Here are the calculated change in volume per atom and substitution energy of 19 point defects in crystals that contain antimony. Method: PET-MAD-S 1.6+D3(BJ), run in UPET.

\begin{tabular}{lrrrr}
\hline
crystal & crystal structure & defect & change in volume (\%) & substitution energy (eV) \\
\hline
CsRbAgSbCl6 & F-43m & As-doped, cell of 40 atoms & -1.855 & 0.806 \\
AlGaIn2Sb4 & Cm & Hg-doped, cell of 32 atoms & 0.840 & 0.783 \\
TaNb3Sb4 & Cm & Zr-doped, cell of 32 atoms & 0.973 & -1.149 \\
SbI3 & R-3 & Pb-doped, cell of 32 atoms & 1.630 & -0.901 \\
Na2LiSbO4 & P-6m2 & Zn-doped, −1\% biaxial strain in the (0001) plane, cell of 32 atoms & 0.997 & -0.662 \\
Al3Ga2SbAs4 & R3m & Sn-doped, cell of 30 atoms & 1.761 & 0.899 \\
Al4Sb3As & P-43m & Si-doped, cell of 32 atoms & -0.524 & 0.992 \\
Al3Ga3Sb5As & Cm & Se-doped, cell of 24 atoms & -1.522 & -0.698 \\
Ga3In3Sb4P2 & C222 & Sn-doped, cell of 24 atoms & 0.452 & 0.513 \\
InAlSb2 & P3m1 & P-doped, cell of 36 atoms & -1.744 & -0.252 \\
Sb2Te2Se & P-1 & As-doped, cell of 30 atoms & -1.282 & 0.845 \\
Sb2Se3 & Pnma & Cl-doped, cell of 40 atoms & 0.021 & -0.680 \\
BiSb3Te5Se & R3m & I-doped, cell of 40 atoms & 1.411 & 0.302 \\
Al3GaSb3As & R3m & Hg-doped, cell of 32 atoms & 0.980 & 0.961 \\
Ga2SbP & P-4m2 & As-doped, cell of 32 atoms & 0.718 & -0.049 \\
BiSb3Te6 & R3m & Cl-doped, cell of 30 atoms & -0.218 & -0.617 \\
Bi2Sb2Te5Se & P-1 & Mg-doped, cell of 30 atoms & -1.877 & -1.452 \\
RuSb2 & Pnnm & Bi-doped, cell of 24 atoms & 0.678 & 0.563 \\
GaSb & zinc blende & Cd-doped, cell of 32 atoms & 0.951 & 0.470 \\
\hline
\end{tabular}

We see no clear link between the change in volume per atom and the substitution energy here. For the 3 crystals that contain bismuth, the substitution energy averages −0.589 eV. The remaining crystals average 0.153 eV.

The energies refer to neutral defects. Atoms added or removed come from or go to the pure elements.